Calculations with PBE in FLEUR were carried out for 9 crystals of space group P4mm that contain nitrogen, and the resulting densities of states near the Fermi level are tabulated below. Relaxation of the crystal structures had been carried out with PBEsol in advance. Values of the mean atomic mass derive from the formula rather than from the calculations.

| crystal | DOS within 0.2 eV of the Fermi level (states/eV per atom) | mean atomic mass (u) |
|---|---|---|
| ZrHfTi2N4 | 0.382 | 53 |
| HfWMo2N2 | 0.376 | 97 |
| Nb2Cr2CN | 0.430 | 53 |
| HfNb2WN2 | 0.745 | 96 |
| Nb2Si2CN | 0.328 | 45 |
| Nb2W2CN | 0.354 | 97 |
| Zr2Nb2CN | 0.664 | 66 |
| ZrTi2NbN4 | 0.409 | 42 |
| HfV2WN2 | 0.539 | 82 |

Sorting by the mean atomic mass does not bring the density of states near the Fermi level into any recognisable order. Despite almost equal values of mean atomic mass, 96 u for HfNb2WN2 and 97 u for Nb2W2CN, the density of states near the Fermi level is 0.745 states/eV per atom for the one and 0.354 states/eV per atom for the other.